Crystals that contain carbon and their maximum zone-centre phonon frequency without LO shift, bulk modulus, volume per atom and elastic constant C11

The table that follows gathers 12 crystals that contain carbon together with their maximum zone-centre phonon frequency without LO shift, bulk modulus, volume per atom and elastic constant C11. The values are not measured but calculated, with SevenNet-l3i5 as implemented in SevenNet.

```
crystal       structure  max. phonon at Γ, no LO shift (cm⁻¹)  bulk modulus (GPa)  volume per atom (Å³)  C11 (GPa)
Nb5Al2C3           R-3m                                   600                 184                 14.14     290.14
NbSiC2              R3m                                   728                 190                 12.40     308.77
HfSi4C5             I-4                                   764                 192                 11.28     292.60
SiC         zinc blende                                   694                 196                 10.50     296.20
NbSi7C8             R3m                                   861                 197                 10.95     364.76
TiTa2Nb5C4         P3m1                                   645                 201                 14.13     313.39
Zr2HfCN2         I4/mmm                                   577                 250                 12.44     446.15
Pt2BC2           I4/mmm                                  1237                 258                 10.93     242.94
Hf2TaC3           P-3m1                                   624                 266                 12.09     477.02
HfTi3CN3           P4mm                                   627                 276                 10.40     479.78
HfMoCN              R3m                                   613                 331                 11.23     444.67
NbMo3CN3           P3m1                                   687                 343                 10.56     490.66
```

There is a tendency, though not a strict one, for the bulk modulus to increase with the elastic constant C11. I note an exception in NbSiC2 and Pt2BC2. Although NbSiC2 has a higher elastic constant C11 (308.77 GPa) than Pt2BC2 (242.94 GPa), its bulk modulus of 190 GPa is lower than the 258 GPa found for Pt2BC2. If I take only the 4 crystals that contain nitrogen, the mean elastic constant C11 comes to 465.31 GPa. The remaining crystals give a mean of 323.23 GPa.